## Point defects in crystals that contain tin: change in volume per atom and distance to the site's neighbours

For 16 point defects in crystals that contain tin I ran SevenNet-l3i5 calculations in SevenNet 0.13.0. The table gives the resulting change in volume per atom and distance to the site's neighbours.

```json
[
  {"crystal": "Ir5Sn7", "crystal structure": "I4mm", "defect": "14.3% Sb", "change in volume (%)": 0.245, "mean distance to neighbours (Å)": 3.024},
  {"crystal": "Ta3Sn", "crystal structure": "Pm-3n", "defect": "25% In", "change in volume (%)": 0.318, "mean distance to neighbours (Å)": 3.010},
  {"crystal": "InAu5Sn6", "crystal structure": "C2/m", "defect": "16.7% Pb", "change in volume (%)": 1.817, "mean distance to neighbours (Å)": 2.994},
  {"crystal": "Ge7Sn3", "crystal structure": "Cm", "defect": "16.7% Sb", "change in volume (%)": 0.474, "mean distance to neighbours (Å)": 2.785},
  {"crystal": "Cu3Sn", "crystal structure": "P6_3/mmc", "defect": "Mn-doped, cell of 24 atoms", "change in volume (%)": 0.410, "mean distance to neighbours (Å)": 2.732},
  {"crystal": "ZnSnP2", "crystal structure": "P-4m2", "defect": "Ge-doped, cell of 32 atoms", "change in volume (%)": 0.812, "mean distance to neighbours (Å)": 2.541},
  {"crystal": "Si2Ge3Sn", "crystal structure": "Cm", "defect": "Al-doped, cell of 36 atoms", "change in volume (%)": 0.525, "mean distance to neighbours (Å)": 2.523},
  {"crystal": "VCo2Sn", "crystal structure": "Heusler", "defect": "12.5% Al", "change in volume (%)": -1.462, "mean distance to neighbours (Å)": 2.492},
  {"crystal": "Si5Ge4Sn3", "crystal structure": "P3m1", "defect": "11.1% Ga", "change in volume (%)": -1.343, "mean distance to neighbours (Å)": 2.485},
  {"crystal": "Si3Ge5Sn2", "crystal structure": "R3m", "defect": "25% Ga", "change in volume (%)": -1.949, "mean distance to neighbours (Å)": 2.480},
  {"crystal": "CdAg2SnSe2S2", "crystal structure": "Fmm2", "defect": "12.5% Zn", "change in volume (%)": -0.956, "mean distance to neighbours (Å)": 2.462},
  {"crystal": "MgSnP2", "crystal structure": "P3m1", "defect": "O-doped, cell of 36 atoms", "change in volume (%)": -2.348, "mean distance to neighbours (Å)": 2.374},
  {"crystal": "Hf2SnC", "crystal structure": "P6_3/mmc", "defect": "25% Zr", "change in volume (%)": 0.966, "mean distance to neighbours (Å)": 2.330},
  {"crystal": "SnO2", "crystal structure": "P4_2/mnm", "defect": "Bi-doped, cell of 24 atoms", "change in volume (%)": 3.046, "mean distance to neighbours (Å)": 2.200},
  {"crystal": "GeSnO4", "crystal structure": "I4_1/a", "defect": "25% In", "change in volume (%)": 3.100, "mean distance to neighbours (Å)": 2.121},
  {"crystal": "CaSnF6", "crystal structure": "R-3", "defect": "Sb-doped, cell of 32 atoms", "change in volume (%)": 1.471, "mean distance to neighbours (Å)": 2.019}
]
```

The change in volume per atom does not track the distance to the site's neighbours here, as far as I can see. Mean change in volume per atom: -0.922 % for the 3 crystals that contain silicon, 0.607 % for the rest. Of all entries, GeSnO4 with 25% In has the largest change in volume per atom (3.100 %) and O-doped MgSnP2 the smallest (-2.348 %).